### Calculated maximum gap near the Fermi level and maximum atomic spin moment of point defects in crystals that contain magnesium

This table covers 13 point defects in crystals that contain magnesium. Their maximum gap near the Fermi level and maximum atomic spin moment were obtained from calculations with BLYP in SIESTA 5.4.2. All structures had been relaxed with r2SCAN prior to the calculations reported here.

```
crystal,crystal structure,defect,max. gap near the Fermi level (eV),max. spin moment of an atom (μB)
MgZnO2,P3m1,"Ni-doped, cell of 36 atoms",0.92,1.5
MgMoO4,P2/c,12.5% P,0.92,0.6
MgScSe2I,I-4m2,"Zr-doped, cell of 25 atoms",1.59,0.6
Mg2Al3GaO8,R-3m,"Al vacancy, cell of 27 atoms",3.84,0.5
MgZn2O3,P6_3mc,"Zn vacancy (site 1 of 2), cell of 47 atoms",1.62,0.5
MgAlInO4,Imma,"In vacancy, cell of 27 atoms",2.76,0.4
MgZn7O8,Cm,"Zn vacancy (site 1 of 5), cell of 31 atoms",1.41,0.4
MgScGaO4,R3m,"Ag-doped, cell of 28 atoms",1.69,0.4
MgGeN2,Pna2_1,"B-doped, cell of 32 atoms",2.82,0.4
Mg2TiGeO6,R3,"Mg vacancy (site 2 of 2), cell of 39 atoms",3.16,0.3
Ba3MgTaNbO9,P3m1,"Ba vacancy (site 2 of 3), cell of 29 atoms",2.80,0.3
MgTiO3,R3c,"Ta-doped, cell of 40 atoms",3.43,0.2
La2MgGeO6,R-3,"In-doped, cell of 40 atoms",4.29,0.1
```

As the maximum atomic spin moment increases, the maximum gap near the Fermi level tends to decrease. The Al vacancy in Mg2Al3GaO8 has a larger maximum atomic spin moment than the Ba vacancy in Ba3MgTaNbO9 (0.5 μB against 0.3 μB), yet its maximum gap near the Fermi level is larger, at 3.84 eV against 2.80 eV. The mean maximum gap near the Fermi level is 1.32 eV for the 3 crystals that contain zinc and 2.73 eV for all other crystals in the table.